### Formation energy, band gap and density of crystals that contain oxygen

The table below gives the formation energy, band gap and density of 9 crystals that contain oxygen, calculated with PBE in Quantum ESPRESSO. The column for mean atomic mass needs no calculation, since the formula determines it.

```
crystal             mean atomic mass (u)  formation energy (eV/atom)  band gap (eV)  density (g/cm³)
NaLiIn2O2 (P4/mmm)                    49                       -0.97            0.0              5.1
InCuSn2O6 (R3)                        51                       -1.32            0.0              6.6
LaFeAsO (P4/nmm)                      71                       -1.78            0.0              6.8
Sr2ZrPbO6 (Pmm2)                      57                       -2.43            0.8              6.2
Mg5ZnO6 (Cmmm)                        24                       -2.46            2.7              4.0
CsLiNb2O6 (R3)                        42                       -2.54            4.0              4.0
SrZr2SnO6 (Pmm2)                      48                       -2.83            3.0              5.4
Hf3SnO8 (Cmmm)                        65                       -2.86            2.1              9.8
Hf2TaVO8 (P2/m)                       60                       -2.99            0.0              8.2
```

In most cases, a crystal whose density is higher also has a higher mean atomic mass. For InCuSn2O6 and Sr2ZrPbO6, the relation is reversed. The density of InCuSn2O6 is higher (6.6 g/cm³ against 6.2 g/cm³), but its mean atomic mass is lower (51 u against 57 u). Density is mean atomic mass divided by volume per atom. For Sr2ZrPbO6, the volume per atom is 15.265 Å³ against 12.879 Å³ for InCuSn2O6, and this difference is large enough to make Sr2ZrPbO6 less dense despite its heavier atoms.